Each row holds one of 8 point defects in crystals that contain sulfur, with its maximum gap near the Fermi level and distance to the site's neighbours as calculated by r2SCAN+D3(BJ) in the unnamed code.

| crystal | crystal structure | defect | max. gap near the Fermi level (eV) | mean distance to neighbours (Å) |
|---|---|---|---|---|
| Sb2S3 | Pnma | Br-doped, cell of 40 atoms | 1.2 | 2.991 |
| WS2 | P6_3/mmc | Lu-doped, cell of 24 atoms | 0.3 | 2.533 |
| Zr2Sn2SeS7 | P3m1 | 14.3% Br | 0.5 | 2.787 |
| MoS2 | P6_3/mmc | Se-doped, cell of 24 atoms | 1.0 | 2.517 |
| Bi2Te2S | R-3m | Se-doped, cell of 35 atoms | 0.6 | 2.853 |
| Sb2AsS2 | C2/m | Pb-doped, cell of 30 atoms | 0.2 | 2.875 |
| HfS2 | CdI2 type | 12.5% Ge | 0.4 | 2.758 |
| Ga8Se5S3 | P3m1 | Zn-doped, cell of 48 atoms | 1.0 | 2.371 |

The distance to the site's neighbours ranges from 2.371 Å for Zn-doped Ga8Se5S3 to 2.991 Å for Br-doped Sb2S3. We see no clear link between the distance to the site's neighbours and the maximum gap near the Fermi level across this table. Nearly equal distances to the site's neighbours (2.533 Å for Lu-doped WS2, 2.517 Å for Se-doped MoS2) go with clearly different maximum gaps near the Fermi level (0.3 eV and 1.0 eV).